### Crystals that contain carbon: maximum zone-centre phonon frequency without LO shift and density

Using CP2K and rev-vdW-DF2, we calculated the maximum zone-centre phonon frequency without LO shift and density of 10 crystals that contain carbon, and the table that follows lists them for each crystal.

| crystal | structure | max. phonon at Γ, no LO shift (cm⁻¹) | density (g/cm³) |
|---|---|---|---|
| Y3TlC | Pm-3m | 298.94 | 6.8 |
| Sc3PbC | Pm-3m | 476.53 | 6.3 |
| Zr3C2 | P-3m1 | 565.12 | 6.4 |
| HfNbCN | P4/mmm | 577.46 | 10.7 |
| ZrHfC2 | P4/mmm | 591.96 | 9.6 |
| ZrTiC2 | P4/mmm | 638.97 | 5.8 |
| Ta2C | CdI2 type | 651.99 | 15.1 |
| Si2SnC | Fmm2 | 670.99 | 4.1 |
| HfTiC2 | R3m | 684.17 | 7.2 |
| SiC | zinc blende | 777.38 | 3.2 |

For this set of crystals, the maximum zone-centre phonon frequency without LO shift neither rises nor falls in any recognisable way with the density. The density is highest for Ta2C, at 15.1 g/cm³, and lowest for SiC, at 3.2 g/cm³.